Crystals that contain oxygen compared by elastic constant C11 and Debye temperature

Here we look at 14 crystals that contain oxygen. For each one, the elastic constant C11 and Debye temperature were computed with rigid-ion Morse, using LAMMPS 22 Jul 2025, and the results are collected in the table.

| crystal | C11 (GPa) | elastic Debye temperature (K) |
|---|---|---|
| Mg3ZnGe2O8 (P-3m1) | 133.8 | 432 |
| Ca3TiCoO6 (R-3c) | 180.5 | 542 |
| Ba3Ti2SnO9 (P-3m1) | 296.7 | 518 |
| Ca2SiGeO6 (Fm-3m) | 305.3 | 771 |
| Mg2Ge3O8 (P6_3mc) | 359.0 | 571 |
| Zn4SiSnO8 (F-43m) | 188.7 | 446 |
| BaCaTiO4 (I4mm) | 172.0 | 416 |
| MgGeO3 (R32) | 326.7 | 688 |
| BaCaZr2O6 (P4/mmm) | 398.0 | 587 |
| Ba4Zr3SnO12 (P4/mmm) | 351.0 | 538 |
| Ba2Zr2Ge3O12 (R-3) | 260.3 | 434 |
| SrMgO2 (R-3m) | 142.5 | 443 |
| CaZn3O4 (R-3m) | 263.9 | 577 |
| Ba7CaSn8O24 (Pm-3m) | 269.4 | 497 |

There is a tendency here, though not a strict law. A higher elastic constant C11 generally goes with a higher Debye temperature. Mg2Ge3O8 and Ca2SiGeO6 run against this tendency. Mg2Ge3O8 has the higher elastic constant C11 of the two (359.0 GPa and 305.3 GPa), while its Debye temperature is lower (571 K and 771 K). The same kind of deviation appears for Ba4Zr3SnO12 and CaZn3O4. Although Ba4Zr3SnO12 has the higher elastic constant C11 of the two (351.0 GPa versus 263.9 GPa), its Debye temperature is lower: 538 K for Ba4Zr3SnO12 and 577 K for CaZn3O4.